# Bulk modulus, lattice parameter c and lattice parameter b for a set of crystals of space group Pbcn

Each row gives bulk modulus, lattice parameter c and lattice parameter b for one of 6 crystals of space group Pbcn. The values come from PET-OMat-S calculations in UPET.

```json
[
  {"crystal": "Ta2B", "bulk modulus (GPa)": 206.57, "c (Å)": 5.554, "b (Å)": 6.306},
  {"crystal": "PbO2", "bulk modulus (GPa)": 102.51, "c (Å)": 5.556, "b (Å)": 6.088},
  {"crystal": "SnO2", "bulk modulus (GPa)": 166.73, "c (Å)": 5.308, "b (Å)": 5.832},
  {"crystal": "TiO2", "bulk modulus (GPa)": 200.25, "c (Å)": 4.932, "b (Å)": 5.576},
  {"crystal": "GeO2", "bulk modulus (GPa)": 214.34, "c (Å)": 4.843, "b (Å)": 5.413},
  {"crystal": "SiO2", "bulk modulus (GPa)": 292.13, "c (Å)": 4.530, "b (Å)": 5.084}
]
```

SiO2 has the highest bulk modulus in the table, at 292.13 GPa. PbO2 has the lowest, at 102.51 GPa. A higher bulk modulus tends to go with a smaller lattice parameter c. This is a tendency, not a strict rule. Ta2B and SnO2 go against this tendency. Ta2B has the higher bulk modulus of the two (206.57 GPa against 166.73 GPa). Yet its lattice parameter c is larger: 5.554 Å against 5.308 Å.